### Minimum direct gap and effective electron mass of crystals that contain oxygen

For 10 crystals that contain oxygen I calculated the minimum direct gap and effective electron mass with LDA+U in SIESTA. The results are in the table that follows. Structural relaxation was done separately, with PBE, before the calculations reported here.

```
crystal    structure  minimum direct gap (eV)  electron mass (mₑ)
Ti2N2O        Cmc2_1                     2.19                0.90
Sr2ZrHfO6       I4/m                     3.72                0.64
Si2CO6            C2                     5.97                0.57
HfSi2GeO8       P2/m                     1.62                0.59
Sr2ZrTiO6       Amm2                     3.28                0.73
TiCu2WO6          R3                     0.98                0.97
TiSiO4         F-43m                     4.41                4.87
Li2GaInO4      P-6m2                     1.93                0.31
SrCaSn2O6     P4/mmm                     1.60                0.16
Na2TiWO6          R3                     2.23                0.89
```

Of all entries, Si2CO6 shows the largest minimum direct gap (5.97 eV), while TiCu2WO6 shows the smallest minimum direct gap (0.98 eV). There is no consistent pattern linking effective electron mass to minimum direct gap among these entries. Mean minimum direct gap: 4.00 eV for the 3 crystals that contain silicon, 2.28 eV for the others.

These calculations do not show whether all of these crystals can be made. Some of them exist only on paper.